Films with (001) faces: band gap and ionisation energy

The table lists the band gap and ionisation energy of 12 films with (001) faces. All values were calculated with PBE0@PBE in GPAW 26.7.0. The structures used here were not relaxed with the same method. Their relaxation had been done with PBEsol.

```json
[
  {"crystal": "Ba2PbO4(001)", "crystal structure": "I4/mmm", "film": "19.9 Å", "band gap (eV)": 3.14, "ionisation energy (eV)": 5.5},
  {"crystal": "HfSO(001)", "crystal structure": "P2_13", "film": "11.3 Å", "band gap (eV)": 4.02, "ionisation energy (eV)": 6.1},
  {"crystal": "AlN(001)", "crystal structure": "rock salt", "film": "6.1 Å", "band gap (eV)": 5.03, "ionisation energy (eV)": 6.1},
  {"crystal": "MgZnO2(001)", "crystal structure": "I4_1/amd", "film": "4.3 Å", "band gap (eV)": 3.68, "ionisation energy (eV)": 6.3},
  {"crystal": "SnF2(001)", "crystal structure": "P4_12_12", "film": "8.2 Å", "band gap (eV)": 5.29, "ionisation energy (eV)": 6.8},
  {"crystal": "La2CdSnO6(001)", "crystal structure": "P2_1/c", "film": "9.0 Å", "band gap (eV)": 4.01, "ionisation energy (eV)": 7.0},
  {"crystal": "LiAlO2(001)", "crystal structure": "P4_12_12", "film": "4.7 Å", "band gap (eV)": 5.87, "ionisation energy (eV)": 7.7},
  {"crystal": "LiNbO3(001)", "crystal structure": "C2/c", "film": "19.6 Å", "band gap (eV)": 5.19, "ionisation energy (eV)": 7.8},
  {"crystal": "Al4GeO8(001)", "crystal structure": "C2/m", "film": "7.6 Å", "band gap (eV)": 4.40, "ionisation energy (eV)": 8.3},
  {"crystal": "MgWO4(001)", "crystal structure": "P2/c", "film": "7.4 Å", "band gap (eV)": 5.34, "ionisation energy (eV)": 8.5},
  {"crystal": "ZrO2(001)", "crystal structure": "Pnma", "film": "12.9 Å", "band gap (eV)": 5.96, "ionisation energy (eV)": 9.2},
  {"crystal": "SiO2(001)", "crystal structure": "–", "film": "9 Å, O at the surface", "band gap (eV)": 6.33, "ionisation energy (eV)": 9.9}
]
```

In most cases, the crystal with the larger band gap also has the higher ionisation energy. Compare AlN(001) with La2CdSnO6(001). The band gap is larger for AlN(001) (5.03 eV against 4.01 eV). The ionisation energy is lower for AlN(001) (6.1 eV against 7.0 eV). This runs against the tendency. Among these crystals, the band gap is largest for SiO2(001) (6.33 eV). It is smallest for Ba2PbO4(001) (3.14 eV).